The ionisation energy, band gap and electron affinity of films that contain oxygen

This table collects the calculated ionisation energy, band gap and electron affinity of 10 films that contain oxygen. All values come from PBE calculations carried out in SIESTA. Before these calculations, the crystal structures were relaxed with PBEsol.

| crystal | crystal structure | film | ionisation energy (eV) | band gap (eV) | electron affinity (eV) |
|---|---|---|---|---|---|
| ZrO2(100) | P4_2/nmc | 9.0 Å | 5.0 | 3.01 | 2.0 |
| ZrGeO4(010) | Cmmm | 6.7 Å | 7.4 | 1.81 | 5.6 |
| La2ScAlO6(11-20) | R-3 | 11.1 Å | 5.8 | 3.80 | 2.0 |
| HfSnO4(100) | Cmmm | 6.8 Å | 7.6 | 1.79 | 5.8 |
| Al3GaO6(0001) | – | 9 Å, Ga at the surface | 6.3 | 4.07 | 2.3 |
| AlInCdO4(11-20) | R3m | 6.6 Å | 6.0 | 1.38 | 4.6 |
| Mg2ZnCdO4(110) | P4mm | 6.6 Å | 4.7 | 1.44 | 3.2 |
| BaSrZn2S2O2(010) | Amm2 | 9.6 Å | 4.2 | 2.27 | 2.0 |
| Mg2ZnSnO4(110) | I4mm | 6.5 Å | 4.2 | 1.90 | 2.3 |
| SiO2(001) | rutile | 9.4 Å | 6.6 | 2.31 | 4.3 |

The mean ionisation energy is 4.4 eV for the 3 crystals that contain zinc and 6.4 eV for the remainder. Where the electron affinity is larger, the ionisation energy is generally higher too. Mg2ZnSnO4(110) is an exception: its electron affinity is larger than that of ZrO2(100) (2.3 eV against 2.0 eV), yet its ionisation energy is lower (4.2 eV against 5.0 eV).